### Calculated minimum optical phonon frequency, birefringence and density for crystals that contain fluorine

The following table gives the minimum optical phonon frequency, birefringence and density of 17 crystals that contain fluorine. The values are results of PBEsol calculations carried out in VASP.

```
crystal         structure  min. optical phonon at Γ (cm⁻¹)  birefringence, extraordinary less ordinary index  density (g/cm³)
BaSrCu2S2F2          P4mm                             69.6                                           −0.4295            5.461
CaBrF              P4/nmm                             78.4                                           −0.0821            3.885
K2PtF6              P-3m1                             31.4                                           −0.0470            4.827
Na3Cl2F            I4/mmm                            −99.1                                           −0.0195            2.290
SrCdF4               R-3m                             83.7                                           −0.0116            5.269
LiMgAlF6             P312                            187.2                                           −0.0105            3.228
NaBiF6                R-3                             73.2                                           −0.0076            4.360
NaPF6               Fm-3m                            −32.7                                            0.0000            2.333
LiTlGeF6            F-43m                             86.2                                            0.0000            5.170
NaAsF6              Fm-3m                            −42.1                                            0.0000            2.658
CaZrF6              Fm-3m                             26.2                                            0.0000            2.638
Cs2NaYF6            Fm-3m                             65.2                                            0.0000            4.485
LaOF         half-Heusler                            236.4                                            0.0000            6.271
MgF2               P6_222                             14.8                                            0.0024            1.572
RbPF6                 R-3                             37.6                                            0.0137            3.303
CsYF4                R-3m                             59.5                                            0.0192            4.587
CsBrF              I4/mmm                             35.4                                            0.4366            4.291
```

No crystal in the table exceeds LaOF in density (6.271 g/cm³), and none falls below MgF2 (1.572 g/cm³). Sorting the table by minimum optical phonon frequency shows the density increasing for the most part. The tendency fails for LiMgAlF6 relative to K2PtF6: the minimum optical phonon frequency is higher for LiMgAlF6 (187.2 cm⁻¹, as against 31.4 cm⁻¹), whereas the density is lower (3.228 g/cm³, as against 4.827 g/cm³). A further exception is CaBrF: its minimum optical phonon frequency of 78.4 cm⁻¹ is higher than the 59.5 cm⁻¹ of CsYF4, yet its density of 3.885 g/cm³ is lower than the 4.587 g/cm³ of CsYF4.

Where the table gives a negative phonon frequency, this is taken to be an imaginary one, signifying that the structure cannot be regarded as stable in this form.